The table lists maximum shift of a host atom and gap between filled and empty levels for 11 point defects in crystals that contain germanium, calculated with PBE in the unnamed code.

```
crystal       crystal structure                                             defect  max. shift of a host atom (Å)  gap between filled and empty levels (eV)
Si3GeO8                    P2/m  Ge-on-Si antisite (site 2 of 2), cell of 72 atoms                            0.1                                       3.5
SiGeO4                   P2_1/c                Si-on-Ge antisite, cell of 36 atoms                            0.1                                       2.7
ZrSi2Ge2SnN8                 Pm  Si-on-Ge antisite (site 2 of 2), cell of 28 atoms                            0.1                                       1.9
Si14GeSn                  P-4m2                Si-on-Sn antisite, cell of 64 atoms                            0.2                                       0.4
Mg2GeSnO6                    R3          O vacancy (site 2 of 2), cell of 39 atoms                            0.2                                       2.0
Ge3SnTe2Se2                  Pm         Ge vacancy (site 1 of 3), cell of 31 atoms                            0.2                                       0.0
SiGe3                        Cm         Si vacancy (site 3 of 3), cell of 35 atoms                            0.3                                       0.0
SiGe11                     P3m1        Ge vacancy (site 5 of 11), cell of 47 atoms                            0.3                                       0.0
LaYGeO5                      Pc                   H interstitial, cell of 33 atoms                            0.8                                       0.5
Si3Ge3Sn2                    Cm         Si vacancy (site 3 of 3), cell of 31 atoms                            1.1                                       0.0
Si7Ge4Sn                     Cm                  Si interstitial, cell of 25 atoms                            1.6                                       0.0
```

A larger gap between filled and empty levels generally goes with a smaller maximum shift of a host atom here, though not in every case. The tendency fails for the H interstitial in LaYGeO5 compared with the Ge vacancy in Ge3SnTe2Se2. Its gap between filled and empty levels is larger (0.5 eV against 0.0 eV), but its maximum shift of a host atom is larger (0.8 Å against 0.2 Å).